Calculations with LDA in VASP were carried out for 7 crystals of space group R3m that contain nitrogen, and the resulting Fermi velocity, formation energy and density are collected below.

```
crystal  mean Fermi velocity (×10⁵ m/s)  formation energy (eV/atom)  density (g/cm³)
TaWCN                              6.69                     -0.5379             15.4
TaMoN                              4.14                     -0.7620             13.1
HfNbCN                             6.98                     -1.3786             11.1
ZrHfCN                             8.57                     -1.6402             10.4
TiMoN                              3.75                     -1.0703              7.4
NbVCN                              4.68                     -0.9872              7.3
CdSnN2                             1.91                      0.1340              7.0
```

At the ends of the range of the formation energy stand CdSnN2 (0.1340 eV/atom) and ZrHfCN (-1.6402 eV/atom). Crystals with a higher Fermi velocity tend to have a lower formation energy, though not without exceptions.

An exception is seen for TaWCN and TiMoN: TaWCN has the higher Fermi velocity of the two (6.69 ×10⁵ m/s against 3.75 ×10⁵ m/s), yet its formation energy is higher (-0.5379 eV/atom against -1.0703 eV/atom). Among the 4 crystals that contain carbon, the formation energy averages -1.1360 eV/atom, against -0.5661 eV/atom among the others.

Slightly smaller volumes than measured, and thus slightly higher densities, are usually obtained with LDA. Calculations of this kind do not show whether all of these crystals can be made, and some of them exist only on paper.